Crystals that contain hafnium compared by formation energy, density and effective electron mass

For 9 crystals that contain hafnium we calculated the formation energy, density and effective electron mass with RPBE, using SIESTA. The results are collected in the table below.

```
crystal,structure,formation energy (eV/atom),density (g/cm³),electron mass (mₑ)
Hf3TiO8,Cmmm,-3.116,9.1,1.5
HfWO5,Pmn2_1,-2.524,7.1,0.8
LiZrHfBiO6,I-4,-2.455,7.0,0.5
Lu2HfSiO7,Cm,-3.214,6.8,0.5
KYHf2O6,Amm2,-3.122,6.7,1.2
BaSrHfTiO6,F-43m,-3.188,6.5,0.7
Sr3ZrHf2O9,Cmmm,-3.275,6.5,0.5
LiYZrHfO6,I-4,-3.054,5.8,1.3
HfSiSnO6,P2,-2.291,3.8,1.0
```

The density spans a range from 3.8 g/cm³ for HfSiSnO6 up to 9.1 g/cm³ for Hf3TiO8. Knowing the density of a crystal in this set does not tell you much about its formation energy.

Whether all of these crystals can be made is not something these calculations show, and a few exist only on paper.